I calculated the lattice parameters a of 18 crystals of space group P-3m1 that contain tellurium with PBE, using the unnamed code, and the table lists the results. Unlike the other columns, the mean atomic mass comes from the formula and not from any calculation.

| crystal | a (Å) | mean atomic mass (u) |
|---|---|---|
| ZnSnPb4Te6 | 4.5249 | 148.21 |
| Cd3TeS2 | 4.0071 | 88.16 |
| MnPtTe2 | 4.2716 | 126.30 |
| HgPb2Te2Se | 4.4793 | 158.19 |
| Pb3TeS2 | 4.3761 | 135.55 |
| PtSn3Te8 | 4.2161 | 131.00 |
| Bi2Te | 4.4388 | 181.85 |
| Eu3Te2S | 4.4413 | 123.86 |
| GeSn2Te3 | 4.4321 | 115.47 |
| ZnPb2Te2Se | 4.3545 | 135.66 |
| CdSnPb4Te6 | 4.5737 | 152.13 |
| HgSnPb4Te6 | 4.5819 | 159.47 |
| PdPtTe2 | 4.2334 | 139.18 |
| Sn3TeS2 | 4.2704 | 91.31 |
| Pb3Te2S | 4.5085 | 151.48 |
| MgSnPb4Te6 | 4.5540 | 144.78 |
| NiPtTe2 | 4.1771 | 127.24 |
| Mn3CdTe4 | 4.2386 | 98.45 |

Where one crystal has a higher mean atomic mass than another, its lattice parameter a is usually larger too. Compare PdPtTe2 and Eu3Te2S. Although the mean atomic mass of PdPtTe2 (139.18 u) is higher than that of Eu3Te2S (123.86 u), the lattice parameter a of PdPtTe2 (4.2334 Å) is smaller than that of Eu3Te2S (4.4413 Å).